# Crystals of space group R-3c: formation energy, effective electron mass, minimum direct gap and density from calculations

The table below lists 11 crystals of space group R-3c with their formation energy, effective electron mass, minimum direct gap and density. All of these values come from r2SCAN calculations run in the unnamed code.

```
crystal  formation energy (eV/atom)  electron mass (mₑ)  minimum direct gap (eV)  density (g/cm³)
LuScO3                        -3.60               0.701                    3.553             6.68
ScInO3                        -2.70               0.369                    2.556             5.60
LiBiO3                        -1.31               0.558                    1.143             7.39
LaGaO3                        -2.97               0.480                    4.588             7.23
LuYO3                         -3.69               0.487                    3.684             7.44
LuGaO3                        -2.88               0.395                    4.657             9.07
LuInO3                        -2.67               0.305                    1.909             8.11
In2O3                         -1.83               0.188                    1.836             7.23
LaAlO3                        -3.62               0.726                    4.440             6.51
YGaO3                         -2.95               0.530                    4.942             6.26
Cs6Cl4O                       -1.97               0.425                    2.518             3.69
```

If you scan the density column, the top value belongs to LuGaO3 with 9.07 g/cm³ and the bottom value to Cs6Cl4O with 3.69 g/cm³. Sorting by density tells you little about the effective electron mass. The two don't follow each other in any obvious way in this set. If we split the table, the 4 crystals that contain lutetium average 7.83 g/cm³ in density, and the others average 6.27 g/cm³.